Density and volume per atom of crystals of space group P6_3mc that contain nitrogen

This table gives 9 crystals of space group P6_3mc that contain nitrogen and their density and volume per atom. All values come from PET-OMat-S calculations run in UPET.

| crystal | density (g/cm³) | volume per atom (Å³) |
|---|---|---|
| In5C3N | 6.69 | 17.22 |
| GaAl3N4 | 3.93 | 10.90 |
| AgPbN | 9.84 | 18.50 |
| Ga3InN4 | 6.19 | 12.75 |
| AgSnN | 7.86 | 16.94 |
| AgGeN | 7.29 | 14.77 |
| AlB3N4 | 3.38 | 7.08 |
| Ga2InN3 | 6.23 | 13.17 |
| ScGa2N3 | 4.92 | 12.74 |

Of the crystals in the table, AgPbN has the largest volume per atom, at 18.50 Å³. AlB3N4 has the smallest, at 7.08 Å³. The table shows a tendency. The higher the density, the larger the volume per atom, in most cases.

Compare AgSnN and In5C3N. The density is 7.86 g/cm³ for AgSnN and 6.69 g/cm³ for In5C3N. The volume per atom is 16.94 Å³ for AgSnN and 17.22 Å³ for In5C3N. So AgSnN has the higher density but the smaller volume per atom. Density is the mean atomic mass divided by the volume per atom. With the mass in u and the volume in Å³, the quotient times 1.6605 gives the density in g/cm³. The volume per atom increases steadily along the series AgGeN 14.77 Å³, AgSnN 16.94 Å³, AgPbN 18.50 Å³. Averaged over the 3 crystals that contain silver, the volume per atom is 16.74 Å³. Averaged over the others, it is 12.31 Å³.